### Films with (010) faces: electron affinity, minimum direct gap and ionisation energy

We calculated the electron affinity, minimum direct gap and ionisation energy of 10 films with (010) faces. The method was PBE+D4, and the program was CP2K. Before these calculations, all structures had been relaxed with PBEsol.

| crystal | crystal structure | film | electron affinity (eV) | minimum direct gap (eV) | ionisation energy (eV) |
|---|---|---|---|---|---|
| AlGa3Sb4(010) | Cm | 8.7 Å | 3.952 | 1.06 | 4.567 |
| KLaC2O6(010) | Cm | 7.8 Å | 2.018 | 4.34 | 6.355 |
| Cs2BrClO6(010) | Cm | 9.6 Å | 2.303 | 4.19 | 6.494 |
| Si2N2O(010) | Cmc2_1 | 8.3 Å | 3.554 | 3.09 | 6.567 |
| Au2S3(010) | Fdd2 | 7.1 Å | 4.813 | 0.53 | 5.247 |
| BaGa2As2(010) | P2_1/c | 19.7 Å | 2.656 | 0.87 | 3.521 |
| Al2In3As4N(010) | R3m | 6.0 Å | 4.576 | 0.46 | 5.023 |
| LaSi(010) | Pnma | 4.0 Å | 2.315 | 0.31 | 2.489 |
| Al2InAs2P(010) | Cm | 8.1 Å | 3.987 | 1.53 | 5.259 |
| CsCNO(010) | Pnma | 9.6 Å | 1.022 | 4.51 | 5.462 |

Crystals with a higher ionisation energy tend to have a larger minimum direct gap. The trend is not strict. Si2N2O(010) and CsCNO(010) run against this trend. Si2N2O(010) has the higher ionisation energy (6.567 eV against 5.462 eV). Yet its minimum direct gap is smaller, at 3.09 eV against 4.51 eV. The ionisation energy of Si2N2O(010) is the highest in this set, at 6.567 eV. At the other end, LaSi(010) has an ionisation energy of 2.489 eV. The 4 crystals that contain oxygen have a mean ionisation energy of 6.220 eV. For the others, the mean is 4.351 eV.